## Computed values of change in volume per atom and distance to the site's neighbours for point defects in crystals that contain tantalum

Calculations with PET-MAD-S 1.6 in UPET 0.3.1 give the change in volume per atom and distance to the site's neighbours listed below for 15 point defects in crystals that contain tantalum.

\begin{tabular}{lrrrr}
\hline
crystal & crystal structure & defect & change in volume (\%) & mean distance to neighbours (Å) \\
\hline
TaN & WC type & Se-doped, cell of 36 atoms & 4.12 & 2.41 \\
Ti3TaSi4 & Pmmm & 25\% As & 3.81 & 2.83 \\
ScTaC2 & Pmmn & 25\% B & 2.77 & 2.33 \\
TiTaNb4N6 & P3m1 & 16.7\% C & 1.48 & 2.20 \\
TaMoN2 & P-3m1 & 12.5\% C & 1.42 & 2.18 \\
TaVC2 & R-3m & 25\% Hf & 1.09 & 2.23 \\
TiTa2Nb2N5 & C2/m & 10\% O & 0.82 & 2.35 \\
TaSi2 & P6\_222 & Al-doped, cell of 27 atoms & 0.81 & 2.85 \\
TaAs & I4\_1md & Hf-doped, cell of 36 atoms & 0.60 & 2.65 \\
TaTe4 & Cccm & Ti-doped, cell of 30 atoms & 0.28 & 2.90 \\
TiTaNb2N4 & P3m1 & 25\% C, +1.5\% biaxial strain in the (0001) plane & -0.11 & 2.15 \\
ZrTaAlC & P-6m2 & 12.5\% Hf & -0.35 & 2.25 \\
Ta & bcc & W-doped, cell of 32 atoms & -0.45 & 2.82 \\
Hf2Ta3C5 & R-3m & 20\% N & -0.54 & 2.31 \\
TaWMoP3 & Amm2 & 16.7\% C & -4.45 & 2.37 \\
\hline
\end{tabular}

No clear connection between the distance to the site's neighbours and the change in volume per atom can be seen among these crystals. For Ti3TaSi4 with 25% As and W-doped Ta, the distance to the site's neighbours is nearly equal (2.83 Å and 2.82 Å), while the change in volume per atom differs markedly (3.81 % and -0.45 %). The change in volume per atom is largest for Se-doped TaN, at 4.12 %, and smallest for TaWMoP3 with 16.7% C, at -4.45 %.